Below are the band gap, formation energy and mean nearest-neighbour distance of 10 crystals that contain hafnium. Each value comes from an r2SCAN calculation carried out in VASP.

```
crystal        structure  band gap (eV)  formation energy (eV/atom)  mean nearest-neighbour distance (Å)
ZrHfSi2O8           P422            3.9                      -3.359                                1.751
Hf2TiNbO8          I-42m            0.9                      -3.451                                1.974
BaHfTi2O7           Imma            3.0                      -3.371                                2.018
HfTa2NbO8           Pmmm            0.0                      -3.054                                2.032
HfSn2Pb3O9          Cmmm            3.2                      -2.007                                2.189
Ba4Zr2HfTiO12       I4mm            3.1                      -3.620                                2.216
ZrHf3N4            Pm-3m            0.0                      -1.981                                2.265
HfTiMo2Si8            P2            0.0                      -0.411                                2.526
Hf2TaVSi4           Pmmm            0.0                      -0.302                                2.588
ZrHfSi2           P4/mmm            0.0                      -0.676                                2.685
```

BaHfTi2O7 and HfTa2NbO8 have nearly the same mean nearest-neighbour distance, 2.018 Å and 2.032 Å, but clearly different band gaps, 3.0 eV and 0.0 eV. The mean nearest-neighbour distance and the band gap largely run against each other: a larger mean nearest-neighbour distance usually comes with a smaller band gap.

One exception is HfSn2Pb3O9, which has a larger mean nearest-neighbour distance than Hf2TiNbO8 (2.189 Å against 1.974 Å) but a larger band gap (3.2 eV against 0.9 eV). Ba4Zr2HfTiO12 and HfTa2NbO8 also go against the tendency. With 2.216 Å for Ba4Zr2HfTiO12 and 2.032 Å for HfTa2NbO8, Ba4Zr2HfTiO12 has the larger mean nearest-neighbour distance, and yet its band gap of 3.1 eV is larger than that of HfTa2NbO8 at 0.0 eV.